# Calculation record: distance to the site's neighbours and change in volume per atom of point defects in crystals that contain strontium

Calculations with PBEsol in GPAW 26.7.0 gave the distance to the site's neighbours and change in volume per atom of 14 point defects in crystals that contain strontium, which the table reports.

```
crystal     crystal structure                                                               defect  mean distance to neighbours (Å)  change in volume (%)
SrHfSb2Te2               Pmm2  S-doped, −0.75% biaxial strain in the (100) plane, cell of 24 atoms                            3.403                  −1.0
Sr2Al2GaGe               Pmm2                                           Zn-doped, cell of 24 atoms                            2.467                   0.0
SrCuP                P6_3/mmc                                           Sn-doped, cell of 24 atoms                            2.537                   3.7
SrGa2As2                 P2/m                                                             6.25% Zn                            2.476                  −0.3
SrPd2As2               I4/mmm                                                               25% Ag                            2.615                   2.1
Sr2Al7In                 C222                                                               25% Ba                            3.536                   1.1
SrH2                 fluorite                                            Y-doped, cell of 48 atoms                            2.274                  −2.6
BaSrScTaO6              F-43m                                           Hf-doped, cell of 40 atoms                            2.070                   0.5
BaSrTi2O6                  Pm                                                                25% V                            1.934                  −1.7
Sr2AgPtAs2              P-6m2                                           Cd-doped, cell of 24 atoms                            2.551                   0.8
NaSrAs                  P-62m                                           Te-doped, cell of 27 atoms                            3.188                   2.6
SrScB4C4                 P4/m                                           Nb-doped, cell of 40 atoms                            2.644                  −1.3
SrB6                    Pm-3m                                           Na-doped, cell of 56 atoms                            3.065                  −0.2
SrGa2Te4                 Cccm                                                               25% La                            3.331                  −1.1
```

In this set, the distance to the site's neighbours does not follow the change in volume per atom in any clear way. Sr2Al7In with 25% Ba shows the largest distance to the site's neighbours in the table, 3.536 Å. The smallest distance to the site's neighbours, 1.934 Å, belongs to BaSrTi2O6 with 25% V.